For this table we calculated the work function and density of states near the Fermi level of 10 films that contain tantalum, using PBE as implemented in SIESTA. We started from structures that had been relaxed with PBEsol.

| crystal | crystal structure | film | work function (eV) | DOS within 0.2 eV of the Fermi level (states/eV per atom) |
|---|---|---|---|---|
| Ta2CoMo(110) | Heusler | 6.6 Å | 4.30 | 1.0 |
| TaGe2(0001) | – | 11 Å, Ge at the surface | 4.20 | 0.7 |
| TiTaAl4(010) | Amm2 | 5.8 Å | 4.01 | 0.6 |
| Ta9Ga4Cd2(100) | – | 10 Å, Cd at the surface | 3.91 | 0.8 |
| TaMoN2(11-20) | P3m1 | 7.7 Å | 3.68 | 0.4 |
| TiTaC2(11-20) | R-3m | 9.3 Å | 3.67 | 0.4 |
| Ta2Mo2CN(100) | I-4m2 | 8.7 Å | 3.61 | 0.7 |
| Ta2B(001) | Pbcn | 8.4 Å | 3.45 | 0.7 |
| Ta2NbC3(100) | C2/m | 20.0 Å | 3.40 | 0.3 |
| HfTaC2(110) | P4/mmm | 4.5 Å | 2.98 | 0.3 |

As a rule of thumb for this set, the larger the work function, the higher the density of states near the Fermi level, with some exceptions. The trend does not hold for TaMoN2(11-20) and Ta2B(001). TaMoN2(11-20) has a larger work function than Ta2B(001) (3.68 eV and 3.45 eV). Its density of states near the Fermi level of 0.4 states/eV per atom is still lower than the 0.7 states/eV per atom of Ta2B(001). Although Ta2B(001) and Ta2NbC3(100) match closely in work function, at 3.45 eV and 3.40 eV, they differ clearly in density of states near the Fermi level, at 0.7 states/eV per atom and 0.3 states/eV per atom.